Using Quantum ESPRESSO with PBEsol, we computed the outward shift of the neighbours, maximum shift of a host atom and maximum gap near the Fermi level for a set of 6 point defects in crystals that contain indium, listed in the table that follows.

<table>
<tr><th>crystal</th><th>crystal structure</th><th>defect</th><th>mean outward shift of neighbours (Å)</th><th>max. shift of a host atom (Å)</th><th>max. gap near the Fermi level (eV)</th></tr>
<tr><td>InP</td><td>I-4m2</td><td>In vacancy, +2% biaxial strain in the (001) plane, cell of 31 atoms</td><td>-0.298</td><td>0.300</td><td>0.403</td></tr>
<tr><td>AlInO3</td><td>P6_3/mmc</td><td>In-on-Al antisite, cell of 30 atoms</td><td>0.184</td><td>0.204</td><td>2.185</td></tr>
<tr><td>InTlS2</td><td>R-3m</td><td>S vacancy, cell of 27 atoms</td><td>-0.038</td><td>0.153</td><td>0.410</td></tr>
<tr><td>YSc2In2N5</td><td>R-3m</td><td>In-on-Sc antisite, cell of 30 atoms</td><td>0.060</td><td>0.085</td><td>1.651</td></tr>
<tr><td>Sc3InN4</td><td>I4/mmm</td><td>Sc-on-In antisite, cell of 32 atoms</td><td>-0.058</td><td>0.061</td><td>0.407</td></tr>
<tr><td>YSc2InN4</td><td>P2/m</td><td>In-on-Y antisite, cell of 32 atoms</td><td>-0.011</td><td>0.050</td><td>0.871</td></tr>
</table>

The In-on-Al antisite in AlInO3 stands out with the largest maximum gap near the Fermi level in the table (2.185 eV), and the In vacancy in InP has the smallest maximum gap near the Fermi level (0.403 eV). Sorted by outward shift of the neighbours, the crystals stand in exactly the same order as when sorted by maximum gap near the Fermi level, without a single exception.